Below, the table shows the density and volume per atom of 8 crystals of space group P2_13, as we calculate them with SevenNet-l3i5 in SevenNet. We do not calculate the mean atomic mass. We take it from the formula of each crystal.

| crystal | density (g/cm³) | volume per atom (Å³) | mean atomic mass (u) |
|---|---|---|---|
| FePb | 11.596 | 18.834 | 131.5 |
| IrSi | 13.554 | 13.495 | 110.2 |
| RhPSe | 7.008 | 16.812 | 71.0 |
| ZrSeS | 4.953 | 22.603 | 67.4 |
| AlPd | 7.497 | 14.773 | 66.7 |
| ZrSO | 4.821 | 15.992 | 46.4 |
| NaIO3 | 4.003 | 16.420 | 39.6 |
| NaClO3 | 2.366 | 14.941 | 21.3 |

For this set of crystals, knowing the mean atomic mass tells us little about the volume per atom.